The table lists the distance to the site's neighbours and change in volume per atom of 14 antimony-doped crystals, all calculated with MACE-MPA-0 in MACE 0.3.16.

| crystal | crystal structure | defect | mean distance to neighbours (Å) | change in volume (%) |
|---|---|---|---|---|
| Ge | P6_3/mmc | Sb-doped, cell of 36 atoms | 2.6459 | 1.168 |
| Pb2SeS | P4/nmm | Sb-doped, cell of 32 atoms | 3.1128 | 1.304 |
| SiGe2 | F222 | Sb-doped, −1% biaxial strain in the (110) plane, cell of 30 atoms | 2.6281 | 1.246 |
| Si3SnO8 | Cmmm | Sb-doped, cell of 24 atoms | 2.0158 | 7.236 |
| Lu2MgS4 | spinel | Sb-doped, cell of 28 atoms | 2.6447 | 1.990 |
| Mg2SiSnN4 | I-4 | Sb-doped, cell of 32 atoms | 2.3173 | 2.643 |
| ZrSiO4 | I4_1/amd | Sb-doped, cell of 48 atoms | 2.2230 | -0.236 |
| Ta2NbN3 | P-62m | Sb-doped, cell of 36 atoms | 2.2602 | 1.212 |
| Sr2RuO4 | I4/mmm | Sb-doped, cell of 35 atoms | 1.9881 | 1.852 |
| PbF2 | fluorite | Sb-doped, cell of 24 atoms | 2.5033 | 0.962 |
| MgBe4Se4S | Imm2 | Sb-doped, cell of 50 atoms | 2.5459 | 1.444 |
| TiMo3N4 | P-6m2 | Sb-doped, cell of 32 atoms | 2.3366 | 2.337 |
| Ge7Sn | Amm2 | Sb-doped, cell of 32 atoms | 2.6356 | 0.192 |
| RbZn4As3 | P4/mmm | Sb-doped, cell of 32 atoms | 2.7867 | 1.231 |

The largest change in volume per atom belongs to Sb-doped Si3SnO8, at 7.236 %, and the smallest change in volume per atom to Sb-doped ZrSiO4, at -0.236 %. Knowing the distance to the site's neighbours here tells you little about the change in volume per atom. Sb-doped Si3SnO8 and Sb-doped Sr2RuO4 have nearly the same distance to the site's neighbours, 2.0158 Å and 1.9881 Å, but clearly different changes in volume per atom, 7.236 % and 1.852 %.